Table of density and mean nearest-neighbour distance for crystals that contain calcium

For this report I calculated the density and mean nearest-neighbour distance of 13 crystals that contain calcium with MACE-MPA-0, using MACE, and the results are collected in the table. I added the mean atomic mass for comparison. It is taken from the formula and is not an output of the calculations.

| crystal | structure | mean atomic mass (u) | density (g/cm³) | mean nearest-neighbour distance (Å) |
|---|---|---|---|---|
| CaZn5O6 | Cm | 39 | 4.84 | 2.018 |
| Ca5CdO6 | Cm | 34 | 3.40 | 2.297 |
| Ca2SiO4 | Pnma | 25 | 2.88 | 1.847 |
| CaFe2P2 | I4/mmm | 43 | 4.80 | 2.362 |
| CaZnCu4O6 | Pmm2 | 38 | 5.41 | 1.960 |
| CaZrC4 | P-1 | 30 | 3.80 | 1.666 |
| BaCaGa8 | Cmmm | 74 | 5.50 | 2.774 |
| CaOsO3 | I4/mcm | 56 | 7.71 | 2.067 |
| Ca3SbAs | Pm-3m | 63 | 3.21 | 2.962 |
| CaCoPdAs2 | I-4m2 | 71 | 6.57 | 2.602 |
| CaMg | Imma | 32 | 1.68 | 3.481 |
| CaOsSeO2 | P4/mmm | 68 | 6.94 | 2.260 |
| CaZn5CdPd5 | P3m1 | 84 | 7.77 | 2.666 |

There is a rough trend in the table. The crystals with a higher mean atomic mass usually also have a higher density. For Ca3SbAs and CaZnCu4O6, the relation is reversed. The mean atomic mass of Ca3SbAs is higher (63 u against 38 u), but its density is lower (3.21 g/cm³ against 5.41 g/cm³).

The lower density of Ca3SbAs compared with CaZnCu4O6 comes from the larger room its atoms take up, 32.7 Å³ per atom against 11.6 Å³. This more than makes up for its heavier atoms, since density is mean atomic mass over volume per atom. I found the highest density for CaZn5CdPd5, at 7.77 g/cm³, while the lowest belongs to CaMg, at 1.68 g/cm³.